Results for crystals of four elements: density of states near the Fermi level and net spin moment per atom

Below are 12 crystals of four elements. For each, the density of states near the Fermi level and net spin moment per atom were calculated. The calculations used PBEsol in GPAW.

```json
[
  {"crystal": "Mn2CuAgSb2 (P-4m2)", "DOS within 0.2 eV of the Fermi level (states/eV per atom)": 0.55, "net moment per atom (μB)": 0.00},
  {"crystal": "MnSnPN (P3m1)", "DOS within 0.2 eV of the Fermi level (states/eV per atom)": 0.50, "net moment per atom (μB)": 0.46},
  {"crystal": "ZrCoMoSi2 (I-4m2)", "DOS within 0.2 eV of the Fermi level (states/eV per atom)": 0.97, "net moment per atom (μB)": 0.21},
  {"crystal": "MnAu2SnS4 (I-42m)", "DOS within 0.2 eV of the Fermi level (states/eV per atom)": 0.25, "net moment per atom (μB)": 0.57},
  {"crystal": "LaRuBi2O6 (R3)", "DOS within 0.2 eV of the Fermi level (states/eV per atom)": 0.47, "net moment per atom (μB)": 0.10},
  {"crystal": "CrNiBi2O6 (R3)", "DOS within 0.2 eV of the Fermi level (states/eV per atom)": 0.41, "net moment per atom (μB)": 0.40},
  {"crystal": "Fe2CoPt2Ir3 (Pmm2)", "DOS within 0.2 eV of the Fermi level (states/eV per atom)": 1.07, "net moment per atom (μB)": 0.92},
  {"crystal": "MnNiAgGe (F-43m)", "DOS within 0.2 eV of the Fermi level (states/eV per atom)": 0.47, "net moment per atom (μB)": 1.00},
  {"crystal": "MnAlBi2O6 (R3)", "DOS within 0.2 eV of the Fermi level (states/eV per atom)": 0.29, "net moment per atom (μB)": 0.40},
  {"crystal": "Mn2NiCuSb2 (R3m)", "DOS within 0.2 eV of the Fermi level (states/eV per atom)": 0.39, "net moment per atom (μB)": 1.42},
  {"crystal": "Fe2Ni2PdPt3 (Pmmm)", "DOS within 0.2 eV of the Fermi level (states/eV per atom)": 0.86, "net moment per atom (μB)": 1.17},
  {"crystal": "MnCoCu5Pd (Pmm2)", "DOS within 0.2 eV of the Fermi level (states/eV per atom)": 0.62, "net moment per atom (μB)": 0.64}
]
```

The table shows no clear relation between the net spin moment per atom and the density of states near the Fermi level.